## Crystals of three elements: calculated elastic constant C12 and Young's modulus

For 20 crystals of three elements, the following table gives the elastic constant C12 and Young's modulus. These values come from calculations with r2SCAN+rVV10, carried out in the unnamed code. The mean atomic mass requires no calculation of the crystal at all, since it follows from the formula.

| crystal | structure | mean atomic mass (u) | C12 (GPa) | Young's modulus (GPa) |
|---|---|---|---|---|
| BaTiO3 | cubic perovskite | 46.64 | 115.73 | 301 |
| Lu2Zr2O7 | Fd-3m | 58.58 | 110.94 | 249 |
| MgCoO3 | R-3 | 26.25 | 159.73 | 248 |
| YNiSb | half-Heusler | 89.79 | 45.92 | 157 |
| SrSb2O6 | P-31m | 47.46 | 115.48 | 133 |
| Ca3SnO | Pm-3m | 50.99 | 30.68 | 124 |
| NiH2O2 | P-3m1 | 18.54 | 78.48 | 114 |
| SrBi2O6 | P-31m | 66.84 | 99.67 | 101 |
| WMoS4 | P-6m2 | 68.01 | 60.21 | 101 |
| WMo3S8 | P-6m2 | 60.68 | 60.59 | 99 |
| FeH2O2 | P-3m1 | 17.97 | 55.80 | 88 |
| InAgO2 | R-3m | 63.67 | 78.41 | 84 |
| W3MoTe8 | P-6m2 | 139.02 | 28.51 | 75 |
| ZrMoS4 | P-6m2 | 52.57 | 69.94 | 62 |
| Ga2CoS4 | P-3m1 | 46.66 | 55.59 | 50 |
| Ga2TeSe | P6_3mc | 86.50 | 22.85 | 45 |
| BaPbO2 | R-3m | 94.13 | 23.90 | 41 |
| CdCoSe2 | P-4m2 | 82.32 | 32.59 | 34 |
| CdPbI4 | P3m1 | 137.87 | 14.51 | 20 |
| CaPb3I8 | P-3m1 | 139.74 | 9.18 | 19 |

On the whole, the elastic constant C12 and the Young's modulus rise together: where the elastic constant C12 is higher, the Young's modulus is mostly higher too, with some exceptions. A counterexample is provided by ZrMoS4, whose elastic constant C12 of 69.94 GPa is higher than the 30.68 GPa of Ca3SnO, while its Young's modulus (62 GPa) is nevertheless lower than the 124 GPa of Ca3SnO.

The elastic constant C12 ranges from 9.18 GPa for CaPb3I8 up to 159.73 GPa for MgCoO3, so these two crystals mark the lowest and the highest elastic constant C12 in the table. BaTiO3 and SrSb2O6 have nearly the same elastic constant C12, 115.73 GPa and 115.48 GPa, yet their Young's modulus differs clearly, at 301 GPa and 133 GPa respectively. Among the crystals in the table, 3 contain lead. Their mean elastic constant C12 is 15.86 GPa, whereas the mean for the others is 71.83 GPa.